# Elastic constant C12 and lattice parameter a for a set of crystals with the cubic perovskite structure

The table below lists the elastic constant C12 and lattice parameter a of 14 crystals with the cubic perovskite structure, as calculated with PBEsol in Quantum ESPRESSO.

| crystal | C12 (GPa) | a (Å) |
|---|---|---|
| CsSnCl3 | 9.5 | 5.5223 |
| CsCdBr3 | 17.2 | 5.4840 |
| RbCdBr3 | 16.8 | 5.4591 |
| CaTlF3 | 26.8 | 4.4214 |
| KCdF3 | 33.5 | 4.3913 |
| CsHfF3 | 42.1 | 4.3834 |
| ZrSnO3 | 92.0 | 4.1277 |
| RbCuF3 | 64.6 | 4.0541 |
| BaWO3 | 114.7 | 4.0288 |
| RbNbO3 | 83.2 | 4.0236 |
| CaTaO3 | 87.6 | 3.9839 |
| BaRuO3 | 112.9 | 3.9808 |
| LiNbO3 | 73.8 | 3.9234 |
| LiPbH3 | 37.6 | 3.7381 |

The lattice parameter a and the elastic constant C12 move in opposite directions in most cases, though not in every pair of crystals. ZrSnO3 departs from this tendency. Its lattice parameter a is larger than that of LiPbH3 (4.1277 Å against 3.7381 Å), yet its elastic constant C12 is higher (92.0 GPa against 37.6 GPa).